This entry lists 7 crystals that contain antimony together with their density of states near the Fermi level and formation energy, which I obtained from r2SCAN calculations in VASP 6.6.1. Mean atomic masses follow from the formulas and are given here only for comparison.

<table>
<tr><th>crystal</th><th>DOS within 0.2 eV of the Fermi level (states/eV per atom)</th><th>formation energy (eV/atom)</th><th>mean atomic mass (u)</th></tr>
<tr><td>InNi4Sn2Sb (I4/mmm)</td><td>0.616</td><td>0.1415</td><td>88.6</td></tr>
<tr><td>TlSb2 (P6/mmm)</td><td>0.485</td><td>0.1133</td><td>149.3</td></tr>
<tr><td>AlInAu2Sb4 (P222)</td><td>0.474</td><td>0.0742</td><td>127.8</td></tr>
<tr><td>Al2In2Sb3As (Imm2)</td><td>0.437</td><td>−0.0181</td><td>90.5</td></tr>
<tr><td>Li2CuSb (Heusler)</td><td>0.304</td><td>−0.3214</td><td>49.8</td></tr>
<tr><td>Bi4SbIO4 (C2/m)</td><td>0.035</td><td>−0.9135</td><td>114.9</td></tr>
<tr><td>ScSb (rock salt)</td><td>0.145</td><td>−1.1278</td><td>83.4</td></tr>
</table>

The density of states near the Fermi level ranges from 0.035 states/eV per atom for Bi4SbIO4 to 0.616 states/eV per atom for InNi4Sn2Sb. On the whole, the formation energy is higher where the density of states near the Fermi level is higher.

ScSb does not fit this: its density of states near the Fermi level is higher than that of Bi4SbIO4 (0.145 states/eV per atom against 0.035 states/eV per atom), yet its formation energy is lower (−1.1278 eV/atom against −0.9135 eV/atom). I get a mean density of states near the Fermi level of 0.509 states/eV per atom for the 3 crystals that contain indium and 0.242 states/eV per atom for the remaining ones.

Calculations like these do not show whether all of these crystals can be made, and some of them exist only on paper.